Calculated minimum direct gap and effective electron mass for crystals of space group R3

Here is a table of 6 crystals of space group R3 with their minimum direct gap and effective electron mass, all calculated with SCAN in VASP. For the structures themselves, a relaxation with PBE was done first, and these calculations start from it.

| crystal | minimum direct gap (eV) | electron mass (mₑ) |
|---|---|---|
| AlFe2BiO6 | 1.4 | 1.8 |
| Li2MoSnO6 | 2.7 | 0.9 |
| Li2TaSbO6 | 3.8 | 0.7 |
| LuYAl2O6 | 6.0 | 0.5 |
| LuAl2BiO6 | 3.3 | 0.5 |
| LuAl2GaO6 | 4.5 | 0.4 |

The effective electron mass and the minimum direct gap broadly run in opposite directions here. A larger effective electron mass usually means a smaller minimum direct gap, though not in every case. Li2TaSbO6 goes against this. Its effective electron mass is larger than that of LuAl2BiO6 (0.7 mₑ against 0.5 mₑ), yet its minimum direct gap is larger (3.8 eV against 3.3 eV). If you take only the 3 crystals that contain lutetium, their mean minimum direct gap is 4.6 eV. For the others it is 2.6 eV. LuYAl2O6 has the largest minimum direct gap, at 6.0 eV, while AlFe2BiO6 has the smallest, at 1.4 eV.